## Crystals that contain sulfur, band gaps

I calculated the band gaps of 10 crystals that contain sulfur with PBE+D3(BJ), using PySCF, and collected the results in the table below. The structures used here had already been relaxed with PBEsol. Unlike the other columns, the mean atomic mass needs no calculation beyond the formula.

<table>
<tr><th>crystal</th><th>structure</th><th>band gap (eV)</th><th>mean atomic mass (u)</th></tr>
<tr><td>In4Ag4Se7S</td><td>R3m</td><td>0.0</td><td>92</td></tr>
<tr><td>Zn2SeS</td><td>R3m</td><td>1.5</td><td>60</td></tr>
<tr><td>BaSeS</td><td>Cc</td><td>0.9</td><td>83</td></tr>
<tr><td>Ba3SnS5</td><td>I4/mcm</td><td>1.5</td><td>77</td></tr>
<tr><td>BaS</td><td>P6_3/mmc</td><td>2.6</td><td>85</td></tr>
<tr><td>Ag5PS4Cl2</td><td>Amm2</td><td>1.4</td><td>64</td></tr>
<tr><td>MgHgS2</td><td>P-4m2</td><td>1.2</td><td>72</td></tr>
<tr><td>Cs4Hg2Te3S</td><td>Pm</td><td>1.8</td><td>135</td></tr>
<tr><td>Ag4Sb4Se7S</td><td>R3m</td><td>0.0</td><td>94</td></tr>
<tr><td>BaS</td><td>zinc blende</td><td>2.8</td><td>85</td></tr>
</table>

Knowing the mean atomic mass of a crystal in this table tells little about its band gap. Averaged over the 3 crystals that contain silver, the band gap is 0.5 eV. For the rest it is 1.8 eV.